Survey of crystals of space group Amm2 with respect to formation energy and band gap

Listed below are 11 crystals of space group Amm2 together with their formation energy and band gap. Each value is the result of a PBE calculation performed in ABINIT 10.8.3.

| crystal | formation energy (eV/atom) | band gap (eV) |
|---|---|---|
| BaCaZr2O6 | -3.2056 | 3.4 |
| SrTiO3 | -3.1376 | 2.1 |
| Ba3ZrTi2O9 | -3.1295 | 2.3 |
| NaNbO3 | -2.4765 | 2.2 |
| Li8SiGeO8 | -2.1692 | 4.5 |
| MgCd3S4 | -0.8464 | 1.5 |
| YbScSb4 | -0.5376 | 0.0 |
| CrCoB2 | -0.3645 | 0.0 |
| ZrWSi4 | -0.2487 | 0.0 |
| TiWSi4 | -0.2111 | 0.0 |
| HfWSi4 | -0.1993 | 0.0 |

The formation energy ranges from -3.2056 eV/atom for BaCaZr2O6 to -0.1993 eV/atom for HfWSi4. There is a general tendency for the formation energy to be lower in crystals with a larger band gap. Not every pair follows the trend, however. Li8SiGeO8 has a larger band gap than SrTiO3, with 4.5 eV compared with 2.1 eV, but its formation energy of -2.1692 eV/atom is higher than the -3.1376 eV/atom of SrTiO3.